Using UPET 0.3.1, the volumes per atom of 11 crystals of space group Pnma were calculated with PET-MAD-S 1.6. The results are set out in the table below. Note the difference in kind: the mean atomic mass comes from the formula, not from the calculations.

```
crystal,volume per atom (Å³),mean atomic mass (u)
IrSi,14.401,110.2
La2TiO5,15.474,50.7
MgSiO3,8.125,20.1
CuSbS2,20.934,62.4
TaIrSi,14.591,133.8
TiIrSi,14.495,89.4
NaTaO3,11.701,50.4
MgAgN,13.237,48.7
Ni4B3,8.194,38.2
ZrPb,24.624,149.2
CsPbBr3,38.466,116.0
```

Crystals with a larger volume per atom mostly have a higher mean atomic mass as well. Compare La2TiO5 with IrSi. The volume per atom of La2TiO5 is 15.474 Å³, that of IrSi 14.401 Å³, and yet the mean atomic mass of La2TiO5 (50.7 u) is lower than that of IrSi (110.2 u).